Calculated density of states near the Fermi level and work function for films that contain indium

Below are density of states near the Fermi level and work function for 15 films that contain indium. They come from calculations with r2SCAN, carried out in VASP. The structures used here come from earlier relaxations with PBEsol.

| crystal | crystal structure | film | DOS within 0.2 eV of the Fermi level (states/eV per atom) | work function (eV) |
|---|---|---|---|---|
| InAuPdSn(11-20) | P3m1 | 8.4 Å | 0.48 | 4.4 |
| Zn2InCdPt4(110) | – | 8 Å, In at the surface | 0.46 | 4.6 |
| InPd2Sb(100) | Pmn2_1 | 5.9 Å | 0.53 | 4.6 |
| Sc2InNiPd(100) | – | 7 Å, Pd at the surface | 0.62 | 3.5 |
| In4Au3Sn8(001) | – | 10 Å, In at the surface | 0.47 | 3.9 |
| In3Au2Sn(10-11) | R-3m | 12.0 Å | 0.36 | 4.2 |
| Li2InAg(110) | F-43m | 11.5 Å | 0.39 | 3.9 |
| In5TlTe3(110) | – | 12 Å, Tl at the surface | 0.33 | 4.2 |
| InAgBi(010) | Imm2 | 10.6 Å | 0.53 | 4.2 |
| In2AuSn2(010) | Fmm2 | 9.7 Å | 0.41 | 4.2 |
| In2Au(111) | – | 11 Å, In at the surface | 0.42 | 4.2 |
| InAg2Sn(010) | – | 10 Å, In at the surface | 0.36 | 4.2 |
| BaIn4(100) | I4/mmm | 9.9 Å | 0.48 | 3.8 |
| In2Te(110) | – | 12 Å, In at the surface | 0.31 | 4.2 |
| GaIn4Te5(100) | C2/m | 12.4 Å | 0.33 | 4.4 |

Of all entries, Sc2InNiPd(100) shows the highest density of states near the Fermi level (0.62 states/eV per atom) and In2Te(110) the lowest (0.31 states/eV per atom). Density of states near the Fermi level and work function do not appear to be connected in any clear way here. For the 3 entries that contain palladium, the mean density of states near the Fermi level is 0.54 states/eV per atom. The remaining entries give 0.40 states/eV per atom.